### Crystals of space group P3m1: band gaps

For 13 crystals of space group P3m1, the band gaps were calculated with HSEsol using VASP, and the results are given below. Before these calculations, the structures were relaxed with a different method, r2SCAN. The mean atomic mass is taken from the formula, so it is not an output of the calculations.

| crystal | mean atomic mass (u) | band gap (eV) |
|---|---|---|
| Al3In3PN5 | 44 | 0.00 |
| CdHgTeSe | 130 | 0.00 |
| ZrHfMoN3 | 68 | 0.00 |
| Ge5Sn | 80 | 0.00 |
| GaIn5SbAs5 | 95 | 0.20 |
| Al2PN | 25 | 0.25 |
| AlGa3In2Sb6 | 100 | 0.34 |
| Si3Sn | 51 | 0.44 |
| Zn5HgTe5S | 100 | 0.59 |
| AlIn2Sb3 | 104 | 0.72 |
| Zn4Hg2SeS5 | 75 | 0.78 |
| GaIn2P3 | 65 | 1.29 |
| Al3As2P | 44 | 1.99 |

No clear connection between the mean atomic mass and the band gap can be seen in this table. Taking the 3 crystals that contain nitrogen separately, their mean band gap is 0.08 eV, compared with 0.64 eV for the remaining crystals.